**Crystals that contain phosphorus: band gap, effective hole mass and formation energy**

The following band gap, effective hole mass and formation energy values were obtained from VASP calculations with PBEsol. The set comprised 11 crystals that contain phosphorus.

| crystal | structure | band gap (eV) | hole mass (mₑ) | formation energy (eV/atom) |
|---|---|---|---|---|
| AlGaIn4As3P3 | Cm | 0.31 | 0.086 | -0.25 |
| AlGaTlP3 | P3m1 | 0.51 | 0.148 | -0.21 |
| CdP2 | I4_122 | 0.67 | 0.662 | -0.11 |
| GaIn4P5 | Imm2 | 0.68 | 0.132 | -0.23 |
| CaCdSn2P4 | I-4 | 0.76 | 0.273 | -0.24 |
| Mg2PBr | P-6m2 | 0.78 | 0.581 | -0.77 |
| Ga2In3P5 | Imm2 | 0.85 | 0.154 | -0.27 |
| Ga3As2P | Cc | 0.87 | 0.122 | -0.34 |
| Al2Ga4As5P | P1 | 1.03 | 0.187 | -0.36 |
| Ga5As2P3 | Cm | 1.20 | 0.157 | -0.36 |
| LiMnPO4 | Pnma | 1.97 | 3.074 | -2.17 |

A higher formation energy mostly went together with a smaller band gap. CdP2 and AlGaIn4As3P3 went against this trend. CdP2 had the higher formation energy of the two (-0.11 eV/atom against -0.25 eV/atom), yet its band gap was larger: 0.67 eV against 0.31 eV. Comparing Ga3As2P with Mg2PBr gave one more exception. For Ga3As2P, the formation energy was higher (-0.34 eV/atom as opposed to -0.77 eV/atom), whereas the band gap was larger (0.87 eV as opposed to 0.78 eV). LiMnPO4 came out with the largest band gap, 1.97 eV. At the other end, AlGaIn4As3P3 gave 0.31 eV.